## Electron affinity, ionisation energy and band gap of sheets that contain sulfur

The electron affinity, ionisation energy and band gap of 14 sheets that contain sulfur are collected here. Each value is the result of a calculation with SCAN in VASP 6.6.1. Relaxation of the structures was done earlier, using r2SCAN.

```json
[
  {"crystal": "Hf3SnSe2S6", "electron affinity (eV)": 6.061, "ionisation energy (eV)": 6.487, "band gap (eV)": 0.426},
  {"crystal": "Pt3Te4S2", "electron affinity (eV)": 4.262, "ionisation energy (eV)": 4.782, "band gap (eV)": 0.520},
  {"crystal": "HfSn3Se2S6", "electron affinity (eV)": 5.793, "ionisation energy (eV)": 6.586, "band gap (eV)": 0.792},
  {"crystal": "Pt3Te2Se2S2", "electron affinity (eV)": 4.342, "ionisation energy (eV)": 5.274, "band gap (eV)": 0.932},
  {"crystal": "Hf3TiS8", "electron affinity (eV)": 5.484, "ionisation energy (eV)": 6.593, "band gap (eV)": 1.109},
  {"crystal": "Zr3TiS8", "electron affinity (eV)": 5.537, "ionisation energy (eV)": 6.671, "band gap (eV)": 1.134},
  {"crystal": "ZrHf2TiS8", "electron affinity (eV)": 5.484, "ionisation energy (eV)": 6.620, "band gap (eV)": 1.136},
  {"crystal": "Zr2HfTiS8", "electron affinity (eV)": 5.504, "ionisation energy (eV)": 6.647, "band gap (eV)": 1.143},
  {"crystal": "Hf2SeS3", "electron affinity (eV)": 5.030, "ionisation energy (eV)": 6.364, "band gap (eV)": 1.334},
  {"crystal": "Pt3Se4S2", "electron affinity (eV)": 4.323, "ionisation energy (eV)": 5.998, "band gap (eV)": 1.675},
  {"crystal": "Bi2S2O", "electron affinity (eV)": 3.380, "ionisation energy (eV)": 5.534, "band gap (eV)": 2.154},
  {"crystal": "Sb2S2O", "electron affinity (eV)": 3.397, "ionisation energy (eV)": 5.585, "band gap (eV)": 2.188},
  {"crystal": "Al6Se5S", "electron affinity (eV)": 3.801, "ionisation energy (eV)": 6.084, "band gap (eV)": 2.283},
  {"crystal": "Al3Se2S", "electron affinity (eV)": 3.838, "ionisation energy (eV)": 6.129, "band gap (eV)": 2.291}
]
```

Zr3TiS8 has the highest ionisation energy in the table, 6.671 eV. The lowest ionisation energy belongs to Pt3Te4S2, at 4.782 eV. Crystals with a higher ionisation energy tend to have a larger electron affinity as well. Compare Al6Se5S with Pt3Te2Se2S2. With 6.084 eV against 5.274 eV, Al6Se5S has the higher ionisation energy. Its electron affinity, however, is smaller, at 3.801 eV against 4.342 eV. The 3 crystals that contain platinum have a mean ionisation energy of 5.351 eV. For the others, the mean is 6.300 eV.